For 13 silver-doped crystals that contain silicon, the substitution energy, distance to the site's neighbours and change in volume per atom were calculated with MACE-MPA-0 in MACE 0.3.16 and collected in the table below.

```
crystal     crystal structure                      defect  substitution energy (eV)  mean distance to neighbours (Å)  change in volume (%)
TiPtSi2                    Pm  Ag-doped, cell of 32 atoms                      1.74                           2.7429                   0.4
PdPt3Si4                   Pm  Ag-doped, cell of 32 atoms                      2.12                           2.7078                   0.8
Ni4Si3Ge                   R3  Ag-doped, cell of 32 atoms                      2.54                           2.7008                   2.6
Ni2PtIrSi4                 Pm  Ag-doped, cell of 32 atoms                      1.98                           2.6981                   2.1
WSi2                   I4/mmm  Ag-doped, cell of 27 atoms                      2.78                           2.6669                   1.1
NiRuSi4                P4/mmm  Ag-doped, cell of 24 atoms                      2.60                           2.6275                   2.0
AlCuSiSe4                Ama2  Ag-doped, cell of 42 atoms                      0.46                           2.5969                   1.6
Pd2Si            antifluorite  Ag-doped, cell of 24 atoms                      1.55                           2.5563                   1.1
CoNi3Si8                Pm-3m  Ag-doped, cell of 24 atoms                      3.53                           2.5469                   4.2
PdPtSi           half-Heusler  Ag-doped, cell of 24 atoms                      1.54                           2.5427                   1.0
CoNiSi4                P4/mmm  Ag-doped, cell of 24 atoms                      3.46                           2.5427                   3.8
Mg4SiGeO8                Ima2  Ag-doped, cell of 28 atoms                      6.28                           2.2777                   3.4
SnSiO4                   Cmmm  Ag-doped, cell of 24 atoms                      8.35                           2.1199                   5.4
```

The crystals with the higher substitution energy generally also had the larger change in volume per atom. An exception was Ag-doped PdPt3Si4: its substitution energy of 2.12 eV was higher than the 0.46 eV of Ag-doped AlCuSiSe4, yet its change in volume per atom, 0.8 %, was smaller than that of Ag-doped AlCuSiSe4, 1.6 %. Ag-doped SnSiO4 showed the largest change in volume per atom in the table (5.4 %), while the smallest change in volume per atom, 0.4 %, was found for Ag-doped TiPtSi2. Defect energies were calculated for neutral defects, with atoms exchanged with the pure elements.